How crystals that contain bismuth compare in minimum direct gap, volume per atom and maximum zone-centre phonon frequency without LO shift

The table below lists the minimum direct gap, volume per atom and maximum zone-centre phonon frequency without LO shift of 11 crystals that contain bismuth, all calculated with r2SCAN in the unnamed plane-wave code.

| crystal | structure | minimum direct gap (eV) | volume per atom (Å³) | max. phonon at Γ, no LO shift (cm⁻¹) |
|---|---|---|---|---|
| ZnBiAsSe | R3m | 0.56 | 29.671 | 230 |
| CuBiS2 | Pnma | 0.88 | 22.000 | 321 |
| Mg3BiSb | P3m1 | 1.05 | 27.021 | 246 |
| VFeBi | half-Heusler | 1.21 | 17.035 | 252 |
| YBiO4 | C2/c | 1.34 | 13.191 | 641 |
| Ca4Bi2O | I4/mmm | 1.48 | 26.446 | 316 |
| Li3Bi | Fm-3m | 1.56 | 18.809 | 315 |
| Bi2SeO2 | I4/mmm | 1.78 | 18.622 | 434 |
| ScAlBi2O6 | P-6m2 | 2.03 | 13.736 | 814 |
| TaPb2BiO6 | I4/m | 2.21 | 14.975 | 777 |
| SrBiAsO6 | P312 | 2.34 | 14.233 | 662 |

ZnBiAsSe has the largest volume per atom in the table, 29.671 Å³, while YBiO4 has the smallest, 13.191 Å³. Crystals with a higher maximum zone-centre phonon frequency without LO shift mostly have a smaller volume per atom. With a maximum zone-centre phonon frequency without LO shift of 321 cm⁻¹, CuBiS2 outranks VFeBi at 252 cm⁻¹. Its volume per atom, however, comes out larger: 22.000 Å³ for CuBiS2 against 17.035 Å³ for VFeBi. Among the crystals, 6 contain oxygen. Their mean volume per atom is 16.867 Å³, against 22.907 Å³ for all the others. Compare Ca4Bi2O and Li3Bi: almost equal in maximum zone-centre phonon frequency without LO shift (316 cm⁻¹ and 315 cm⁻¹), they part ways in volume per atom (26.446 Å³ and 18.809 Å³).